### A survey of crystals that contain tellurium by calculated volume per atom, density and formation energy

The table below collects the calculated volume per atom, density and formation energy of 14 crystals that contain tellurium, obtained with SevenNet-l3i5 in SevenNet 0.13.0. Unlike the other columns, the mean atomic mass comes from the formula, not from the calculations.

| crystal | structure | volume per atom (Å³) | density (g/cm³) | formation energy (eV/atom) | mean atomic mass (u) |
|---|---|---|---|---|---|
| Pb2TeSe | R-3m | 32.677 | 7.89 | -0.493 | 155.24 |
| HgCdTe2 | R3m | 36.698 | 6.43 | -0.321 | 142.05 |
| ZnPbTe2 | R-3m | 29.389 | 7.46 | -0.261 | 131.94 |
| ZnPbTeSe | R3m | 29.783 | 6.68 | -0.366 | 119.79 |
| Cd3Te2Se | Cm | 34.294 | 5.42 | -0.509 | 111.90 |
| MgZn2HgTe4 | I-42m | 32.529 | 5.53 | -0.494 | 108.26 |
| MgHgTeSe | R3m | 32.242 | 5.56 | -0.609 | 107.87 |
| ReSnTe2S2 | Imm2 | 28.532 | 6.05 | -0.296 | 104.04 |
| Sc4GeSnTe8 | C222 | 30.580 | 5.40 | -0.837 | 99.43 |
| Sn4TeSe2S | P4/mmm | 28.261 | 5.82 | -0.368 | 99.06 |
| Zn4Hg2TeSe5 | P3m1 | 26.820 | 6.11 | -0.471 | 98.76 |
| NiTe | NiAs type | 18.487 | 8.37 | -0.214 | 93.15 |
| Cu2Pt2TeS3 | I4/mmm | 17.020 | 9.04 | 0.034 | 92.63 |
| RbTeSeO6 | Imma | 14.594 | 4.91 | -0.930 | 43.11 |

- Across the table, the formation energy is highest for Cu2Pt2TeS3 (0.034 eV/atom) and lowest for RbTeSeO6 (-0.930 eV/atom).
- Crystals with a higher formation energy mostly have a higher density as well.
- Against this tendency, ReSnTe2S2 has a higher formation energy than Pb2TeSe (-0.296 eV/atom against -0.493 eV/atom) but a lower density (6.05 g/cm³ against 7.89 g/cm³).
- Averaged over the 3 crystals that contain sulfur, the formation energy comes to -0.210 eV/atom, while the others average -0.500 eV/atom.
- Despite almost equal formation energies, -0.493 eV/atom for Pb2TeSe and -0.494 eV/atom for MgZn2HgTe4, the two differ clearly in density: 7.89 g/cm³ against 5.53 g/cm³.